### Density, maximum zone-centre phonon frequency without LO shift and Young's modulus of crystals of space group P-43m

The table collects PET-OMat-S results from UPET for the density, maximum zone-centre phonon frequency without LO shift and Young's modulus of 18 crystals of space group P-43m.

| crystal | density (g/cm³) | max. phonon at Γ, no LO shift (cm⁻¹) | Young's modulus (GPa) |
|---|---|---|---|
| Si3P4 | 2.63 | 500.3 | 134 |
| Al4PN3 | 2.92 | 560.7 | 211 |
| Na3CaYSe4 | 3.02 | 253.5 | 26 |
| Na3YMgSe4 | 3.13 | 269.5 | 19 |
| Si3C5 | 3.23 | 877.2 | 473 |
| Al4SbAs3 | 3.75 | 372.9 | 90 |
| LiAg3Cl4 | 3.79 | 301.6 | 13 |
| Na2Cd3Se4 | 4.39 | 249.4 | 30 |
| Si3SnC4 | 4.42 | 785.4 | 351 |
| ZnCd3S4 | 4.49 | 281.8 | 57 |
| Si3Sn5 | 4.68 | 317.0 | 75 |
| Mn3ZnTe4 | 4.86 | 185.7 | 37 |
| ZnCd3Se4 | 5.28 | 178.4 | 47 |
| Ge3C5 | 5.57 | 839.3 | 426 |
| Ti3TaC4 | 5.72 | 746.5 | 148 |
| GaIn3N4 | 6.54 | 568.8 | 169 |
| Mg3Pt3As4 | 7.35 | 245.0 | 39 |
| Co4OsN4 | 8.70 | 688.2 | 205 |

Crystals with a higher Young's modulus tend to have a higher maximum zone-centre phonon frequency without LO shift as well, although the trend is not strict. ZnCd3Se4 departs from this trend: its Young's modulus is higher than that of LiAg3Cl4 (47 GPa against 13 GPa), yet its maximum zone-centre phonon frequency without LO shift is lower (178.4 cm⁻¹ against 301.6 cm⁻¹).

Another exception involves Al4PN3 and Ti3TaC4. The Young's modulus of Al4PN3 is higher, at 211 GPa compared with 148 GPa, but its maximum zone-centre phonon frequency without LO shift of 560.7 cm⁻¹ is lower than the 746.5 cm⁻¹ of Ti3TaC4. Crystals that contain carbon, 4 in number, reach a mean Young's modulus of 350 GPa, while the others reach 82 GPa.